The table lists elastic constant C44 and bulk modulus for 7 crystals with the fcc structure, all computed with r2SCAN in VASP.

<table>
<tr><th>crystal</th><th>C44 (GPa)</th><th>bulk modulus (GPa)</th></tr>
<tr><td>Y</td><td>27.1</td><td>38</td></tr>
<tr><td>Yb</td><td>10.7</td><td>15</td></tr>
<tr><td>Fe</td><td>267.6</td><td>315</td></tr>
<tr><td>Hf</td><td>72.4</td><td>106</td></tr>
<tr><td>Pb</td><td>17.5</td><td>44</td></tr>
<tr><td>Li</td><td>10.6</td><td>13</td></tr>
<tr><td>Mg</td><td>29.7</td><td>40</td></tr>
</table>

Fe has the highest bulk modulus (315 GPa), Li the lowest (13 GPa). A higher bulk modulus usually goes with a higher elastic constant C44. Pb breaks the pattern relative to Y, with a higher bulk modulus (44 GPa vs 38 GPa) but a lower elastic constant C44 (17.5 GPa vs 27.1 GPa).